# Maximum atomic spin moment and density of states near the Fermi level of point defects in crystals that contain oxygen

For each of 7 point defects in crystals that contain oxygen, the following table gives the maximum atomic spin moment and density of states near the Fermi level as calculated with PBEsol in VASP 6.6.1.

```
crystal,crystal structure,defect,max. spin moment of an atom (μB),DOS within 0.4 eV of the Fermi level (states/eV per atom)
MnO2,rutile,"Sn-doped, cell of 24 atoms",2.526,0.21
VO2,rutile,25% F,1.576,0.47
CaNi4O8,R-3m,"Co-doped, cell of 26 atoms",1.253,0.61
CaRhO3,Cmcm,8.33% N,0.353,0.47
CdNi3O4,Pm-3m,"Cd vacancy, cell of 31 atoms",1.299,0.94
Ti5VO10,Amm2,10% N,1.913,0.45
IrO2,P4_2/mnm,"Cr-doped, cell of 24 atoms",2.079,0.45
```

Across the table, the density of states near the Fermi level ranges from 0.21 states/eV per atom for Sn-doped MnO2 to 0.94 states/eV per atom for the Cd vacancy in CdNi3O4. There is a general tendency for the maximum atomic spin moment to be smaller where the density of states near the Fermi level is higher. An exception is the Cd vacancy in CdNi3O4: its density of states near the Fermi level (0.94 states/eV per atom) is higher than that of CaRhO3 with 8.33% N (0.47 states/eV per atom), yet its maximum atomic spin moment, 1.299 μB, is larger than that of CaRhO3 with 8.33% N (0.353 μB).